We calculated maximum atomic spin moment and work function for 15 single layers with PBE in VASP 6.6.1, and the results are collected in the table below.

| crystal | max. spin moment of an atom (μB) | work function (eV) |
|---|---|---|
| Ti2Cr2SeS5 | 2.965 | 5.22 |
| NbCrSe4 | 2.566 | 5.17 |
| VPtSe2S2 | 1.188 | 5.50 |
| VSbSe4 | 1.162 | 5.44 |
| VPt2S6 | 1.061 | 5.72 |
| MnTe | 1.674 | 4.23 |
| VPt2Se6 | 1.247 | 5.28 |
| CdCoBr4 | 2.472 | 6.04 |
| CdNi3O4 | 1.073 | 4.53 |
| CdFeBr4 | 3.491 | 5.39 |
| NiPS3 | 1.230 | 5.27 |
| NiPSe2S | 1.121 | 5.01 |
| ZrHfV2S8 | 1.058 | 5.86 |
| ZrTiBi2Br2 | 0.371 | 4.30 |
| HfMnPTe2 | 3.339 | 4.83 |

There is no obvious pattern connecting maximum atomic spin moment with work function in the table. Averaged over the 5 crystals that contain vanadium, the work function is 5.56 eV. The others average 5.00 eV. The work function is largest for CdCoBr4, at 6.04 eV, and smallest for MnTe, at 4.23 eV.